### Computed net spin moment per atom and formation energy for crystals of space group R-3

The table below lists the net spin moment per atom and formation energy of 9 crystals of space group R-3, calculated with PBE+U in VASP.

```
crystal      net moment per atom (μB)  formation energy (eV/atom)
Na3GdCl6                         0.70                       -2.39
V3Mn4PbO12                       1.05                       -2.17
SrV2P2O8                         0.00                       -2.82
Ba2MnB6O12                       0.24                       -2.96
Mn4ZnFe3O12                      1.50                       -1.68
LiMnC2O6                         0.40                       -1.97
Ca2MnB6O12                       0.24                       -2.92
Gd3InO6                          0.00                       -3.40
Sr2MnB6O12                       0.24                       -2.95
```

In most cases a crystal with a larger net spin moment per atom than another also has a higher formation energy. An exception is Ba2MnB6O12: its net spin moment per atom is larger than that of SrV2P2O8 (0.24 μB against 0.00 μB), yet its formation energy is lower (-2.96 eV/atom against -2.82 eV/atom).

Some of these crystals exist only on paper, and calculations like these do not show which of them can be made.